For 8 crystals that contain tin I have computed the minimum optical phonon frequency, maximum zone-centre phonon frequency without LO shift and volume per atom with PET-MAD-S 1.6, using UPET. The results are collected in the table below.

```
crystal	min. optical phonon at Γ (cm⁻¹)	max. phonon at Γ, no LO shift (cm⁻¹)	volume per atom (Å³)
SnBrCl (Cmmm)	-33.56	217	34.1
PdSnCl6 (R-3)	100.00	271	23.5
LiPd2Sn (Heusler)	113.97	348	15.6
Ba2Sn2N3F3 (Cm)	53.81	715	16.6
Mg2GeSnN4 (Pc)	127.62	726	12.9
GeSn5N8 (I-4)	84.84	755	14.4
TaSiSnC (Pmm2)	73.49	827	16.8
WSnO5 (Cm)	88.77	936	12.8
```

- Of the crystals in the table, WSnO5 has the highest maximum zone-centre phonon frequency without LO shift, 936 cm⁻¹, and SnBrCl the lowest, 217 cm⁻¹.
- There is a tendency, though not a strict one, for the maximum zone-centre phonon frequency without LO shift to decrease as the volume per atom increases.
- Consider TaSiSnC and LiPd2Sn. The volume per atom is 16.8 Å³ for TaSiSnC and 15.6 Å³ for LiPd2Sn, so TaSiSnC has the larger volume per atom. Its maximum zone-centre phonon frequency without LO shift, however, is higher: 827 cm⁻¹, as against 348 cm⁻¹.

I list imaginary phonon frequencies as negative numbers in the table. Any such value shows that the crystal, as given here, is not a stable structure.